## Computed values for crystals of space group P3m1 that contain lead: band gap, bulk modulus and elastic constant C44

The table below lists the band gap, bulk modulus and elastic constant C44 of 8 crystals of space group P3m1 that contain lead, all calculated with PBE in the unnamed code. The band gaps here come from PBE, which usually gives values smaller than measured ones.

| crystal | band gap (eV) | bulk modulus (GPa) | C44 (GPa) |
|---|---|---|---|
| SiPb3Se | 0.0 | 19.7 | 3 |
| Ge2Pb3C | 0.0 | 41.6 | 18 |
| Si2Ge2PbC | 0.0 | 56.4 | 4 |
| Sn2PbTe2Se | 0.2 | 31.3 | 5 |
| Si3PbC4 | 0.3 | 168.6 | 97 |
| Si2SnPb5 | 0.0 | 31.1 | 11 |
| Si2Pb | 0.0 | 51.1 | 29 |
| SiPbC2 | 0.6 | 134.0 | 71 |

As a broad tendency, the crystals with the higher elastic constant C44 are also those with the higher bulk modulus, but the tendency admits exceptions. Ge2Pb3C is an exception: its elastic constant C44 is higher than that of Si2Ge2PbC (18 GPa against 4 GPa), yet its bulk modulus is lower, 41.6 GPa against 56.4 GPa. The 4 crystals that contain carbon have a mean elastic constant C44 of 48 GPa, the others one of 12 GPa. The elastic constant C44 spans a range from 3 GPa for SiPb3Se up to 97 GPa for Si3PbC4.